The net spin moments per atom of 10 crystals that contain oxygen are given below. These values come from calculations with LDA in FLEUR. The crystal structures were relaxed beforehand with PBEsol. The calculations do not produce the mean atomic mass. That value is fixed by the composition of each crystal.

| crystal | mean atomic mass (u) | net moment per atom (μB) |
|---|---|---|
| Mg3Cu2O5 (R-3m) | 28 | 0.00 |
| MnCoO3 (R-3) | 32 | 0.00 |
| Cr2CuO3 (C2/m) | 36 | 0.16 |
| FeNiO2 (C2/m) | 37 | 0.00 |
| ZnFeO2 (C2/m) | 38 | 0.00 |
| CoSb2O6 (P4_2/mnm) | 44 | 0.34 |
| BaSrLaRuO6 (R3) | 56 | 0.30 |
| Ba2LaRuO6 (R-3) | 61 | 0.29 |
| Eu2O3 (P-3m1) | 70 | 2.40 |
| TaFePb2O6 (P4/mmm) | 75 | 0.32 |

Next we compare the net spin moment per atom with the mean atomic mass. Crystals with a larger net spin moment per atom mostly have a higher mean atomic mass as well. An example against the trend is Cr2CuO3 compared with ZnFeO2. With 0.16 μB against 0.00 μB, Cr2CuO3 has the larger net spin moment per atom. Its mean atomic mass, however, is lower: 36 u against 38 u. Next, compare CoSb2O6 with Ba2LaRuO6. This comparison also goes against the tendency. The net spin moment per atom is 0.34 μB for CoSb2O6 and 0.29 μB for Ba2LaRuO6, so the net spin moment per atom of CoSb2O6 is larger. The mean atomic mass is 44 u for CoSb2O6 and 61 u for Ba2LaRuO6. Thus the mean atomic mass of CoSb2O6 is lower than that of Ba2LaRuO6.